### Crystals that contain germanium compared by effective hole mass, effective electron mass and band gap

For 10 crystals that contain germanium, we calculated the effective hole mass, effective electron mass and band gap with WC in SIESTA, and the results are listed in the table. The crystal structures were relaxed beforehand with a different method, r2SCAN. The mean atomic mass in the table is not a calculated result. It follows directly from the chemical formula.

| crystal | hole mass (mₑ) | mean atomic mass (u) | electron mass (mₑ) | band gap (eV) |
|---|---|---|---|---|
| Si4GeSnN8 (Pm) | 1.3 | 29.70 | 0.450 | 2.903 |
| Ge3Sn9O16 (C222) | 1.2 | 55.08 | 0.260 | 1.311 |
| CaGeH2O4 (I-42d) | 2.6 | 22.34 | 0.429 | 4.311 |
| SiGeSn2O8 (Cmmm) | 1.4 | 38.84 | 0.232 | 1.309 |
| HfSi4GeN8 (Pm) | 1.2 | 33.97 | 0.817 | 2.755 |
| NbRhGe (half-Heusler) | 0.4 | 89.48 | 0.200 | 0.645 |
| Sr2Ge (Pnma) | 0.2 | 82.62 | 0.111 | 0.386 |
| Li8GeSnO8 (Amm2) | 1.6 | 20.83 | 0.564 | 3.282 |
| Na2GeO3 (Cmc2_1) | 3.3 | 27.77 | 0.425 | 3.130 |
| Si5GeN8 (Cc) | 1.4 | 23.22 | 0.685 | 4.264 |

If we sort the table by band gap, CaGeH2O4 comes out on top with 4.311 eV and Sr2Ge at the bottom with 0.386 eV. Here mean atomic mass and band gap tend to go in opposite directions: where the mean atomic mass is higher, the band gap is mostly smaller. A counterexample is Ge3Sn9O16, which has a higher mean atomic mass than SiGeSn2O8 (55.08 u against 38.84 u) and still a band gap that is larger (1.311 eV against 1.309 eV).

With WC, calculated band gaps usually come out smaller than measured ones.